# Minimum optical phonon frequency, transverse speed of sound and bulk modulus for a set of crystals of space group P4/nmm

For 12 crystals of space group P4/nmm, the minimum optical phonon frequency, transverse speed of sound and bulk modulus were calculated with MACE-MPA-0 in MACE and collected in the table below.

| crystal | min. optical phonon at Γ (cm⁻¹) | transverse speed of sound (km/s) | bulk modulus (GPa) |
|---|---|---|---|
| TlAgTe | 20.89 | 0.7 | 24.63 |
| MgSnP | 38.61 | 2.4 | 57.39 |
| BaIrGe | 54.64 | 1.5 | 26.59 |
| KLaGeO4 | 56.73 | 3.2 | 99.49 |
| ThCo2As2 | 70.72 | 2.5 | 151.15 |
| YScSb | 73.90 | 2.8 | 70.72 |
| TaCrN | 74.69 | 3.2 | 267.58 |
| ZrSnTe | 78.08 | 2.5 | 87.16 |
| NiRu2 | 97.81 | 3.7 | 272.57 |
| CrMoN | 98.12 | 3.3 | 270.63 |
| TiPdSi | 113.50 | 2.9 | 129.37 |
| HfTiC2 | 125.77 | 4.6 | 245.04 |

Where the transverse speed of sound was higher, the bulk modulus was mostly higher too. An example that did not follow was KLaGeO4 against ThCo2As2. The transverse speed of sound was 3.2 km/s for KLaGeO4 and 2.5 km/s for ThCo2As2, yet the bulk modulus of KLaGeO4 (99.49 GPa) was lower than that of ThCo2As2 (151.15 GPa).